**Minimum optical phonon frequency, maximum zone-centre phonon frequency without LO shift and mean nearest-neighbour distance for crystals of two elements**

For 11 crystals of two elements, minimum optical phonon frequency, maximum zone-centre phonon frequency without LO shift and mean nearest-neighbour distance were calculated with PBEsol, using VASP 6.6.1.

```
crystal              min. optical phonon at Γ (cm⁻¹)  max. phonon at Γ, no LO shift (cm⁻¹)  mean nearest-neighbour distance (Å)
In2Cd (C2/m)                                      30                                110.71                                3.137
Ti3W5 (R32)                                       93                                322.67                                2.578
HfIr2 (cubic Laves)                              -89                                272.27                                2.737
WSi2 (P4/mmm)                                    207                                480.93                                2.415
ZnGa (WC type)                                    42                                135.21                                2.725
SmH2 (fluorite)                                  816                                972.24                                2.357
Ga3Rh (Cu3Au type)                                30                                193.33                                2.746
CdS (P3m1)                                        22                                296.82                                2.526
OsSi (P2_13)                                     119                                477.76                                2.380
CaPd2 (cubic Laves)                               74                                258.01                                2.844
BaS2 (Cmcm)                                      -46                                463.84                                2.472
```

Of all crystals here, In2Cd has the largest mean nearest-neighbour distance and SmH2 the smallest. The maximum zone-centre phonon frequency without LO shift and the mean nearest-neighbour distance tend to move in opposite directions: a higher maximum zone-centre phonon frequency without LO shift mostly comes with a smaller mean nearest-neighbour distance. An exception: CaPd2 has a higher maximum zone-centre phonon frequency without LO shift than ZnGa (258.01 cm⁻¹ against 135.21 cm⁻¹), while its mean nearest-neighbour distance is larger (2.844 Å against 2.725 Å).

Imaginary phonon frequencies appear in the table with a minus sign. Their presence means the structure cannot be stable in this form.